**Data set on crystals of space group F-43m: entropy at 298 K and shear modulus**

In the table, 9 crystals of space group F-43m are listed together with their entropy at 298 K and shear modulus, obtained from PET-OMAD-S calculations performed in UPET.

| crystal | entropy at 298 K (J/(K·mol of atoms)) | shear modulus (GPa) |
|---|---|---|
| Be5Pt | 14.43 | 143.23 |
| Be5Co | 12.89 | 116.33 |
| Li2AlRh | 22.98 | 38.61 |
| LiMgPdSn | 32.28 | 34.65 |
| Li2ZnGe | 28.60 | 32.53 |
| Li2PtSb | 31.81 | 27.52 |
| MgCuPdSn | 40.02 | 27.04 |
| Na2AuSn | 43.84 | 16.32 |
| Na2AgSn | 42.78 | 15.99 |

The lowest shear modulus was calculated for Na2AgSn, 15.99 GPa, whereas Be5Pt reaches the highest shear modulus in the set, 143.23 GPa. The shear moduli roughly run against the entropies at 298 K, with the lower shear moduli found mostly among the crystals of higher entropy at 298 K.

A counterexample is Be5Pt, whose entropy at 298 K (14.43 J/(K·mol of atoms)) is higher than that of Be5Co (12.89 J/(K·mol of atoms)) but whose shear modulus (143.23 GPa) is higher than the value for Be5Co (116.33 GPa). Separating the 4 crystals that contain tin from the others gives mean shear moduli of 23.50 GPa and 71.64 GPa, respectively.